The mean nearest-neighbour distance, formation energy, density and basal-plane lattice thermal conductivity at 300 K of crystals that contain zinc

This section treats 7 crystals that contain zinc. The table gives their mean nearest-neighbour distance, formation energy, density and basal-plane lattice thermal conductivity at 300 K, each computed with PET-OMAD-S+D3(BJ) in UPET.

```
crystal	structure	mean nearest-neighbour distance (Å)	formation energy (eV/atom)	density (g/cm³)	basal-plane lattice thermal conductivity at 300 K (W/(m K))
Zn2SiGeP4	I-4	2.269	-0.2315	3.951	36
MgZnHgS3	P3m1	2.374	-0.8423	4.953	2
Cu2ZnSnSe4	I-42m	2.388	-0.2978	5.955	7
ZnAl2Se4	I-4	2.394	-0.7391	4.585	7
Zn5Te2Se2S	R3m	2.417	-0.4980	5.548	10
Zn2SiGeSb4	I-4	2.574	0.0979	5.611	14
ZnTe	wurtzite	2.596	-0.3102	5.941	17
```

For the formation energy, Zn2SiGeSb4 marks the upper end of the table at 0.0979 eV/atom, and MgZnHgS3 marks the lower end at -0.8423 eV/atom. Crystals with a higher formation energy mostly have a higher basal-plane lattice thermal conductivity at 300 K as well. One exception concerns Cu2ZnSnSe4 and Zn5Te2Se2S: Cu2ZnSnSe4 has the higher formation energy, -0.2978 eV/atom compared with -0.4980 eV/atom, but its basal-plane lattice thermal conductivity at 300 K, 7 W/(m K), is lower than the 10 W/(m K) of Zn5Te2Se2S.